# Computed ionisation energy and band gap for films that contain fluorine

The 12 films that contain fluorine in the table below were calculated with HSE06@PBE in GPAW, and for each we give the ionisation energy and band gap. We used structures that had previously been relaxed with PBEsol.

```
crystal         crystal structure                              film  ionisation energy (eV)  band gap (eV)
KBrF6(11-20)                  R-3                             3.8 Å                    9.30           5.14
Si2Ge2F(010)                    –  13 Å, H-capped, F at the surface                    7.00           0.91
BaSrNF(11-20)                 R3m                             3.8 Å                    2.65           1.32
PbF2(111)                fluorite                            17.0 Å                    7.61           5.53
BiF3(010)                    Pnma                            10.8 Å                    9.42           6.06
SrCa2F6(10-10)              P-3m1                            10.2 Å                    9.03           7.83
BaZnAsF(100)               P4/nmm                             4.2 Å                    4.36           1.75
CaCdF4(100)                  C2/m                            18.7 Å                    9.71           6.47
PbBrF(100)                 P4/nmm                             4.1 Å                    7.56           4.45
MgF2(100)                  rutile                             6.9 Å                   11.31           8.70
RbLiF2(001)                  C2/c                             7.7 Å                    7.83           7.06
ZrNF(001)                  P2_1/c                             7.9 Å                    3.61           2.39
```

- The band gap ranges from 0.91 eV for Si2Ge2F(010) to 8.70 eV for MgF2(100).
- Broadly, where the band gap is larger, the ionisation energy is higher too.
- One departure concerns SrCa2F6(10-10) and BiF3(010). With 7.83 eV, SrCa2F6(10-10) has a larger band gap than BiF3(010) with 6.06 eV, but its ionisation energy is lower: 9.03 eV compared with 9.42 eV.
- A second exception is RbLiF2(001), which has a larger band gap than KBrF6(11-20) (7.06 eV against 5.14 eV), yet its ionisation energy is lower than that of KBrF6(11-20) (7.83 eV against 9.30 eV).